### Electron affinity, mean nearest-neighbour distance and band gap of films that contain sulfur

I calculated the electron affinity, mean nearest-neighbour distance and band gap of 17 films that contain sulfur with PBE in Quantum ESPRESSO, and the results are in the table below.

```
crystal            crystal structure    film  electron affinity (eV)  mean nearest-neighbour distance (Å)  band gap (eV)
SiS2(110)                      I-42d  10.0 Å                    4.30                               2.0950            2.5
Al2CS(11-20)                    R-3m   9.6 Å                    4.59                               2.1222            0.2
ZnS(11-20)                  wurtzite   5.8 Å                    3.53                               2.2953            2.7
Rh2S3(0001)                     R-3c  10.6 Å                    4.83                               2.2966            0.4
InCuSeS(11-20)                   R3m   4.0 Å                    4.05                               2.3605            1.4
Zn2Hg2SeS3(11-20)               P3m1   4.1 Å                    3.98                               2.3611            1.8
Zn5TeSe2S2(100)                I-4m2   8.1 Å                    3.78                               2.3939            1.5
MnCdS2(100)                   Pmn2_1   8.2 Å                    4.15                               2.4004            0.9
Zn5Te2SeS2(010)                 Imm2   6.2 Å                    3.75                               2.4379            1.4
CdS(10-10)                  wurtzite  14.6 Å                    4.59                               2.5231            1.3
Cd3TeSeS(010)                   Imm2   8.9 Å                    4.28                               2.6165            1.1
Ba3ZnP2S(110)                 P4/mmm  13.2 Å                    2.87                               2.7247            0.5
Ba4In2Te2S5(100)              P4/mbm   4.2 Å                    2.92                               2.7533            1.6
Pb2SeS(11-20)                   R-3m   4.3 Å                    3.14                               2.7606            1.7
Pb5TeS4(11-20)                  R-3m   8.6 Å                    3.36                               2.7898            1.3
Pb3SeS2(100)                    C2/m  12.9 Å                    3.57                               2.8229            1.0
Rb2S(111)               antifluorite  18.1 Å                    1.11                               3.3905            1.8
```

The smallest electron affinity belongs to Rb2S(111), at 1.11 eV. The largest belongs to Rh2S3(0001), at 4.83 eV. There is a general tendency for the electron affinity to fall as the mean nearest-neighbour distance rises, though not in every case. This does not hold for CdS(10-10) and ZnS(11-20). Although CdS(10-10) has a larger mean nearest-neighbour distance, 2.5231 Å against 2.2953 Å, its electron affinity of 4.59 eV is larger than the 3.53 eV of ZnS(11-20).